**Crystals that contain calcium: elastic constant C44, elastic constant C11 and bulk modulus**

This brief covers 9 crystals that contain calcium. Their elastic constant C44, elastic constant C11 and bulk modulus, as listed in the table, were calculated with PET-OMAD-S in UPET.

```json
[
  {"crystal": "CaPbS2 (P4/mmm)", "C44 (GPa)": 19, "C11 (GPa)": 97, "bulk modulus (GPa)": 57},
  {"crystal": "Ca3GeS (Pm-3m)", "C44 (GPa)": 17, "C11 (GPa)": 112, "bulk modulus (GPa)": 39},
  {"crystal": "Na2Ca3Te4 (P-43m)", "C44 (GPa)": 4, "C11 (GPa)": 26, "bulk modulus (GPa)": 18},
  {"crystal": "Ca4SiBr4 (P-43m)", "C44 (GPa)": 3, "C11 (GPa)": 45, "bulk modulus (GPa)": 28},
  {"crystal": "Ca3SnS (Pm-3m)", "C44 (GPa)": 20, "C11 (GPa)": 105, "bulk modulus (GPa)": 42},
  {"crystal": "Ca6BiPCl6 (P4/mmm)", "C44 (GPa)": 17, "C11 (GPa)": 90, "bulk modulus (GPa)": 38},
  {"crystal": "Ca3SiS (Pm-3m)", "C44 (GPa)": 20, "C11 (GPa)": 125, "bulk modulus (GPa)": 45},
  {"crystal": "Ca6AsPCl6 (P4/mmm)", "C44 (GPa)": 21, "C11 (GPa)": 102, "bulk modulus (GPa)": 43},
  {"crystal": "CaPbTe2 (P4/mmm)", "C44 (GPa)": 12, "C11 (GPa)": 69, "bulk modulus (GPa)": 41}
]
```

- In terms of elastic constant C11, Ca3SiS (125 GPa) and Na2Ca3Te4 (26 GPa) mark the two ends of the range.
- In general, the elastic constant C11 is higher where the elastic constant C44 is higher, although the trend is not strict.
- Ca6AsPCl6 and Ca3GeS run against this tendency. The elastic constant C44 of Ca6AsPCl6 is higher (21 GPa against 17 GPa), yet its elastic constant C11 is lower (102 GPa against 112 GPa).
- The 4 crystals that contain sulfur have a mean elastic constant C11 of 110 GPa, compared with 66 GPa for the rest.